The table below lists minimum direct gaps for 14 crystals that contain sulfur, calculated with HSEsol in VASP. Structural relaxation had been carried out earlier with r2SCAN, not with the method of these calculations. Mean atomic masses follow from the formulas alone and are not part of the computed results.

| crystal | structure | minimum direct gap (eV) | mean atomic mass (u) |
|---|---|---|---|
| TiS2 | Fd-3m | 0.16 | 37 |
| TiPt2SnS8 | C2/m | 1.41 | 68 |
| ZnS | P6_3mc | 3.29 | 49 |
| In2Se2S | Cm | 1.12 | 84 |
| CoAsS | P2_13 | 2.01 | 55 |
| GaInS3 | P6_3/mmc | 0.80 | 56 |
| SiS2 | rutile | 0.80 | 31 |
| Zn3Cd2Se2S3 | R3m | 2.19 | 68 |
| Cs2S3 | Cmc2_1 | 2.45 | 72 |
| PtS | P4_2/mmc | 1.66 | 114 |
| CuAgS | Cmcm | 1.06 | 68 |
| Sc2AlGaS6 | Cm | 1.69 | 38 |
| BaAg2SnS4 | I222 | 1.86 | 75 |
| TlS | I4/mcm | 1.49 | 118 |

The mean atomic mass does not follow the minimum direct gap in any evident way here.